The table below lists 10 crystals with the spinel structure with their mean nearest-neighbour distance, elastic constant C44, elastic constant C11 and minimum optical phonon frequency. All values were calculated with PET-OMat-S in UPET 0.3.1.

| crystal | mean nearest-neighbour distance (Å) | C44 (GPa) | C11 (GPa) | min. optical phonon at Γ (cm⁻¹) |
|---|---|---|---|---|
| Al2NiO4 | 1.94 | 107 | 246 | 188.22 |
| AlRu2O4 | 1.90 | 11 | 334 | 167.38 |
| ZrFe2O4 | 2.05 | 43 | 180 | 132.35 |
| HfFe2O4 | 2.03 | 43 | 174 | 122.47 |
| Al2CdS4 | 2.46 | 47 | 99 | 83.90 |
| In2NiO4 | 2.10 | 66 | 145 | 74.58 |
| ZnCr2Te4 | 2.70 | 23 | 79 | 64.06 |
| Sc2FeSe4 | 2.53 | 15 | 83 | 58.19 |
| Pt2SiO4 | 1.85 | 3 | 102 | 55.36 |
| Rb2WO4 | 2.14 | 14 | 64 | 38.86 |

- On the whole, a higher elastic constant C11 tends to come with a smaller mean nearest-neighbour distance.
- ZrFe2O4 and Pt2SiO4 go against this tendency. With an elastic constant C11 of 180 GPa, ZrFe2O4 is above Pt2SiO4 (102 GPa), while the mean nearest-neighbour distance of ZrFe2O4, 2.05 Å, is larger than that of Pt2SiO4, 1.85 Å.
- The mean nearest-neighbour distance is largest for ZnCr2Te4 (2.70 Å) and smallest for Pt2SiO4 (1.85 Å).